Here 7 crystals that contain oxygen are compared by their effective electron mass and volume per atom, each value calculated with LDA as implemented in Quantum ESPRESSO 7.5. Whether every one of these crystals can actually be made is not shown by such calculations. Some exist only on paper.

```
crystal             structure  electron mass (mₑ)  volume per atom (Å³)
Sc2AlGaO6                  Cm                 0.6                10.057
SiSn3O8                  Immm                 0.2                10.790
Ba2SrTi3O9              P-3m1                 0.5                12.021
YSc2InO6                   R3                 0.5                12.053
HfTiPb2O6               Fm-3m                 0.7                12.617
Ba2ScGaO4F2            I4/mmm                 0.5                13.054
BaZrO3       cubic perovskite                 0.5                14.331
```

Of all entries, BaZrO3 shows the largest volume per atom (14.331 Å³), while Sc2AlGaO6 shows the smallest (10.057 Å³). Plotted against each other, effective electron mass and volume per atom would show no clear trend in this table. Splitting the table helps. For the 3 crystals that contain barium, the mean volume per atom is 13.135 Å³, and for the remaining ones it is 11.379 Å³.